Calculated minimum direct gap and mean nearest-neighbour distance of crystals that contain nickel

The table below lists the minimum direct gap and mean nearest-neighbour distance of 7 crystals that contain nickel, all calculated with LAK in VASP.

| crystal | structure | minimum direct gap (eV) | mean nearest-neighbour distance (Å) |
|---|---|---|---|
| ScNiSb | half-Heusler | 1.321 | 2.67 |
| HfNiSn | half-Heusler | 1.596 | 2.67 |
| HfNiSi | half-Heusler | 1.673 | 2.51 |
| TiNiSi | half-Heusler | 1.715 | 2.42 |
| HfNiGe | half-Heusler | 1.732 | 2.55 |
| Rb2NiF6 | Fm-3m | 2.699 | 2.06 |
| Cs2NiF6 | Fm-3m | 2.737 | 2.10 |

On the whole, the mean nearest-neighbour distance runs against the minimum direct gap, with crystals of larger minimum direct gap mostly showing a smaller mean nearest-neighbour distance. A counterexample is provided by HfNiGe, whose minimum direct gap of 1.732 eV is larger than the 1.673 eV of HfNiSi, while its mean nearest-neighbour distance of 2.55 Å is larger than that of HfNiSi, which is 2.51 Å. For HfNiSi 2.51 Å, HfNiGe 2.55 Å, HfNiSn 2.67 Å, each step down the group of the varying element raises the mean nearest-neighbour distance.